Calculated formation energy, lattice parameter a, density of states near the Fermi level and density of crystals of space group Pm-3

For 8 crystals of space group Pm-3, the formation energy, lattice parameter a, density of states near the Fermi level and density below were computed with PBE using Quantum ESPRESSO 7.5.

| crystal | formation energy (eV/atom) | a (Å) | DOS within 0.2 eV of the Fermi level (states/eV per atom) | density (g/cm³) |
|---|---|---|---|---|
| V6FeNi | -0.1769 | 4.654 | 0.87 | 6.920 |
| Nb6SiAs | -0.3731 | 5.126 | 0.98 | 8.144 |
| Ta6AlSb | -0.0960 | 5.255 | 1.17 | 14.126 |
| Nb6AlSb | -0.2276 | 5.249 | 1.39 | 8.110 |
| AlMo6Ge | -0.2060 | 4.961 | 0.53 | 9.186 |
| V6NiCu | -0.0620 | 4.687 | 1.47 | 6.902 |
| AlGaMo6 | -0.2005 | 4.964 | 0.47 | 9.128 |
| V6AlSb | -0.1649 | 4.876 | 1.51 | 6.510 |

- The density mostly rises with the lattice parameter a: a larger lattice parameter a tends to come with a higher density.
- Nb6AlSb goes against this: its lattice parameter a is larger than that of AlMo6Ge (5.249 Å against 4.961 Å), yet its density is lower (8.110 g/cm³ against 9.186 g/cm³).
- Ta6AlSb and Nb6AlSb almost match in lattice parameter a (5.255 Å against 5.249 Å). Their densities, 14.126 g/cm³ and 8.110 g/cm³, do not.

PBE usually gives volumes slightly larger than measured, and so densities slightly too low.